### Formation energy, mean nearest-neighbour distance and density in crystals of space group P2_1/m

We use UPET 0.3.1 to calculate, with PET-MAD-S 1.6, the formation energy, mean nearest-neighbour distance and density of 14 crystals of space group P2_1/m. The table collects the results. The column of mean atomic mass needs no calculation. We read it off the formula.

```
crystal    formation energy (eV/atom)  mean atomic mass (u)  mean nearest-neighbour distance (Å)  density (g/cm³)
Ba2HI2F                       -2.4208                    91                               2.9854              5.2
Zr2TiN3                       -1.9360                    45                               2.2035              6.7
RbHfAgTe3                     -0.9409                   126                               2.9626              6.4
Si2GeN4                       -0.9310                    26                               1.7436              4.0
LaAsTe3                       -0.8984                   119                               2.7605              6.4
ZrTiSi2                       -0.8657                    49                               2.5330              5.0
Pb3TeSe2                      -0.6230                   151                               3.1153              8.0
Pt2SiGe                       -0.5793                   123                               2.4484             12.9
Ti2AlCu                       -0.2029                    47                               2.6236              5.1
Sb2Te2Se                      -0.1751                   116                               2.8857              5.9
Sb2Te2S                       -0.1541                   106                               2.7745              5.5
TiMo                          -0.1268                    72                               2.6521              7.4
Si5Ge                          0.0014                    36                               2.3594              2.9
Si4Ge3Sn                       0.0578                    56                               2.3985              4.1
```

Pt2SiGe has the highest density in the table, 12.9 g/cm³, and Si5Ge has the lowest density, 2.9 g/cm³. Crystals with a higher density mostly have a higher mean atomic mass as well.

Compare Zr2TiN3 and Ba2HI2F. The density of Zr2TiN3 is higher, 6.7 g/cm³ against 5.2 g/cm³, but its mean atomic mass is lower: 45 u against 91 u. Ba2HI2F has heavier atoms, yet it is the less dense of the two. The reason is that its atoms take up more room, 29.1 Å³ against 11.3 Å³ for Zr2TiN3. Density is the mean atomic mass divided by the volume per atom, so the extra volume outweighs the extra mass.